The table lists substitution energy, change in volume per atom and distance to the site's neighbours for 16 point defects in crystals that contain sulfur. All values were calculated with LDA in VASP.

```
crystal     crystal structure                                                                defect  substitution energy (eV)  change in volume (%)  mean distance to neighbours (Å)
Mg3SeS2                 P-3m1                                            As-doped, cell of 24 atoms                     2.348                  0.14                            2.669
ZnS                       R3m                                            As-doped, cell of 24 atoms                     2.629                  1.10                            2.365
In2S3                    R-3c                                            Cd-doped, cell of 30 atoms                     1.407                  0.11                            2.635
Mg4Se3S                   R3m                                            Sb-doped, cell of 32 atoms                     3.388                  1.71                            2.720
WS2                  P6_3/mmc    Cl-doped, +3% biaxial strain in the (0001) plane, cell of 24 atoms                     1.387                 −0.13                            2.505
Mg6SeS5                  P3m1                                            As-doped, cell of 48 atoms                     2.828                  0.13                            2.553
Al2CdS4                   I-4                                            Ga-doped, cell of 35 atoms                     1.026                  0.02                            2.267
ZnCd3S4                  P3m1  Ga-doped, −2.4% biaxial strain in the (0001) plane, cell of 32 atoms                     1.210                  0.80                            2.365
Zn5CdTe3S3               P3m1                                            As-doped, cell of 36 atoms                     0.460                 −2.11                            2.375
CdCoSb2S2                  Pm                                            Se-doped, cell of 24 atoms                     0.383                  1.08                            2.579
ZnCdSeS                  P3m1                                            Sb-doped, cell of 32 atoms                     2.150                  1.11                            2.582
HfSeS                    P3m1   P-doped, +1.5% biaxial strain in the (0001) plane, cell of 27 atoms                     2.382                 −1.62                            2.541
ZrHfS4                  P-3m1                                            Sb-doped, cell of 24 atoms                     4.720                  1.28                            2.572
FeH2SO5                  C2/c                                             N-doped, cell of 36 atoms                     2.361                 −3.11                            1.037
Y4P2S3                  P-6m2                                             I-doped, cell of 27 atoms                     1.984                  1.90                            2.899
WMoS4                   P-6m2                                             V-doped, cell of 24 atoms                     0.041                 −1.37                            2.324
```

The change in volume per atom and the distance to the site's neighbours tend to increase together in this table. The tendency does not hold for As-doped ZnS and Cd-doped In2S3. Here As-doped ZnS has the larger change in volume per atom, 1.10 % against 0.11 %, but a smaller distance to the site's neighbours, 2.365 Å against 2.635 Å. The largest distance to the site's neighbours is found for I-doped Y4P2S3, with 2.899 Å. The smallest is found for N-doped FeH2SO5, with 1.037 Å. All defects are neutral, and their energies refer to atoms exchanged with the pure elements.